## Table of calculated density and mean nearest-neighbour distance for crystals of space group Pm

For 13 crystals of space group Pm, the density and mean nearest-neighbour distance were calculated with r2SCAN. The calculations were performed with VASP 6.6.1, and the results are collected in the table. The mean atomic mass depends only on the chemical formula and is therefore not a result of the calculations.

| crystal | mean atomic mass (u) | density (g/cm³) | mean nearest-neighbour distance (Å) |
|---|---|---|---|
| Si5Ge2Sn | 51 | 3.750 | 2.3928 |
| Si8Ge3C5 | 31 | 3.881 | 1.9115 |
| Si4Ge2SnC | 49 | 4.138 | 2.1888 |
| Si7GeSn12 | 85 | 4.876 | 2.5769 |
| SiGeSn2 | 85 | 5.026 | 2.5400 |
| Ga3In3Sb5P | 99 | 5.445 | 2.6266 |
| Cd8Te5Se3 | 111 | 5.615 | 2.7259 |
| MgHg3Te4 | 142 | 6.719 | 2.8220 |
| SnPbTeSe | 133 | 6.754 | 2.9122 |
| Ni3Si2Ge | 51 | 7.090 | 2.3270 |
| NiPdSiGe | 66 | 7.853 | 2.3645 |
| NiRu3Si3Ge | 65 | 8.021 | 2.3965 |
| Ta2NbAsC2 | 92 | 10.595 | 2.2177 |

In general, a higher mean atomic mass is accompanied by a larger mean nearest-neighbour distance. An exception to this trend is Ta2NbAsC2: its mean atomic mass is higher than that of NiRu3Si3Ge (92 u vs 65 u), yet its mean nearest-neighbour distance is smaller (2.2177 Å vs 2.3965 Å). The mean nearest-neighbour distance is largest for SnPbTeSe (2.9122 Å) and smallest for Si8Ge3C5 (1.9115 Å). Whether every one of these crystals can be synthesised cannot be determined from such calculations, and some are known only as hypothetical structures.